### Crystals of space group Pm that contain tellurium, band gap and effective hole mass

The 8 crystals of space group Pm that contain tellurium in the table are listed with their band gap and effective hole mass. These were obtained from calculations with r2SCAN in VASP. The structures used here are those relaxed with r2SCAN+rVV10.

| crystal | band gap (eV) | hole mass (mₑ) |
|---|---|---|
| W4Te3Se4S | 1.00 | 1.028 |
| W2TeSe2S | 0.91 | 0.893 |
| W4TeSe4S3 | 1.05 | 0.879 |
| Ge4TeSeSO | 0.61 | 0.426 |
| Ge3SnTeSe3 | 0.75 | 0.391 |
| Ge4TeSeS2 | 0.78 | 0.362 |
| Pb4Bi4Te5Se5 | 0.87 | 0.272 |
| Ge3PbTe4 | 0.30 | 0.218 |

In the table, W4Te3Se4S has the largest effective hole mass, at 1.028 mₑ, and Ge3PbTe4 has the smallest effective hole mass, at 0.218 mₑ. In most cases, a crystal whose band gap is larger also has a larger effective hole mass.

Pb4Bi4Te5Se5 and Ge4TeSeSO run against this tendency. Pb4Bi4Te5Se5 has the larger band gap, 0.87 eV against 0.61 eV, but its effective hole mass, 0.272 mₑ, is smaller than the 0.426 mₑ of Ge4TeSeSO. For the 3 crystals that contain tungsten, the effective hole mass averages 0.933 mₑ, compared with 0.334 mₑ for all others.